Volume per atom and density of crystals that contain antimony

The table below gives the volume per atom and density of 12 crystals that contain antimony, calculated with PBEsol in ABINIT 10.8.3. The column for mean atomic mass needs no calculation, since the formula determines it.

```
crystal               volume per atom (Å³)  density (g/cm³)  mean atomic mass (u)
CaTaSbO6 (F-43m)                      13.3              6.1                 48.75
Mg2Sb (antifluorite)                  26.8              3.5                 56.79
InCdSbS (R3m)                         29.8              5.3                 95.26
Nb6AlSb (F4_132)                      17.5              8.4                 88.27
Al2GaSbP2 (Cm)                        22.9              3.7                 51.23
GaIn2Sb3 (I-4m2)                      32.5              5.7                110.77
B3Sb2P (P3m1)                         15.7              5.4                 51.15
AlGa2InSbP3 (Pm)                      23.5              4.4                 61.99
AlBSbAs (R3m)                         20.5              4.7                 58.62
Ga4Sb3P (P-43m)                       26.2              5.3                 84.39
In4Sb3P (P-4m2)                       32.1              5.5                106.94
GaIn2Sb2N (P3m1)                      25.7              6.0                 92.81
```

On the whole, the mean atomic mass and the volume per atom rise together: a higher mean atomic mass mostly goes with a larger volume per atom. For Nb6AlSb and Mg2Sb, the relation is reversed. The mean atomic mass of Nb6AlSb is higher (88.27 u against 56.79 u), but its volume per atom is smaller (17.5 Å³ against 26.8 Å³).

The 5 crystals that contain indium have a mean volume per atom of 28.7 Å³, while the others have a mean of 20.4 Å³. Of all entries, CaTaSbO6 shows the smallest volume per atom, 13.3 Å³, while GaIn2Sb3 shows the largest, 32.5 Å³.